Below you find the band gap, electron affinity and mean nearest-neighbour distance of 15 films with (110) faces. None of these values were measured. They were calculated with r2SCAN in VASP.

<table>
<tr><th>crystal</th><th>crystal structure</th><th>film</th><th>band gap (eV)</th><th>electron affinity (eV)</th><th>mean nearest-neighbour distance (Å)</th></tr>
<tr><td>Rb2SiF6(110)</td><td>Fm-3m</td><td>5.9 Å</td><td>7.663</td><td>0.79</td><td>1.96</td></tr>
<tr><td>SiO2(110)</td><td>rutile</td><td>11.9 Å</td><td>4.800</td><td>3.54</td><td>1.72</td></tr>
<tr><td>SiGeO4(110)</td><td>I4_1md</td><td>8.6 Å</td><td>3.758</td><td>5.13</td><td>1.76</td></tr>
<tr><td>Mg2SeS(110)</td><td>P4/mmm</td><td>13.3 Å</td><td>2.914</td><td>2.75</td><td>2.61</td></tr>
<tr><td>Ba2CaMoO6(110)</td><td>Fm-3m</td><td>5.9 Å</td><td>2.881</td><td>2.03</td><td>2.10</td></tr>
<tr><td>CdZnS2(110)</td><td>I-42d</td><td>6.0 Å</td><td>2.483</td><td>3.71</td><td>2.33</td></tr>
<tr><td>Al2InN3(110)</td><td>Cmc2_1</td><td>14.7 Å</td><td>2.096</td><td>3.43</td><td>1.91</td></tr>
<tr><td>CuCl(110)</td><td>zinc blende</td><td>7.5 Å</td><td>1.982</td><td>3.43</td><td>2.22</td></tr>
<tr><td>InCuTe2(110)</td><td>I-42d</td><td>4.5 Å</td><td>1.210</td><td>3.73</td><td>2.59</td></tr>
<tr><td>Zn2CdO3(110)</td><td>I4/mmm</td><td>6.7 Å</td><td>0.845</td><td>4.22</td><td>2.12</td></tr>
<tr><td>SnPbTe2(110)</td><td>P4/mmm</td><td>12.7 Å</td><td>0.839</td><td>3.48</td><td>3.00</td></tr>
<tr><td>ZnSnAs2(110)</td><td>I-42d</td><td>8.3 Å</td><td>0.691</td><td>4.41</td><td>2.48</td></tr>
<tr><td>InN(110)</td><td>zinc blende</td><td>8.9 Å</td><td>0.593</td><td>4.72</td><td>2.12</td></tr>
<tr><td>Na3Sb(110)</td><td>Fm-3m</td><td>8.0 Å</td><td>0.382</td><td>3.25</td><td>3.08</td></tr>
<tr><td>Ca2AuBi(110)</td><td>Heusler</td><td>10.6 Å</td><td>0.305</td><td>3.04</td><td>3.14</td></tr>
</table>

The mean nearest-neighbour distance is largest for Ca2AuBi(110). Its value is 3.14 Å. The mean nearest-neighbour distance is smallest for SiO2(110). Its value is 1.72 Å. Now compare the mean nearest-neighbour distance with the band gap. Crystals with a larger mean nearest-neighbour distance mostly have a smaller band gap. This is a tendency, not a strict rule. Not every crystal follows this trend. Compare Mg2SeS(110) with Zn2CdO3(110). Mg2SeS(110) has the larger mean nearest-neighbour distance of the two, 2.61 Å against 2.12 Å. Yet its band gap is larger, 2.914 eV against 0.845 eV. Here is one more case that does not follow the tendency. It concerns InCuTe2(110) and InN(110). InCuTe2(110) has a larger mean nearest-neighbour distance than InN(110) (2.59 Å and 2.12 Å). But InCuTe2(110) has a larger band gap (1.210 eV and 0.593 eV).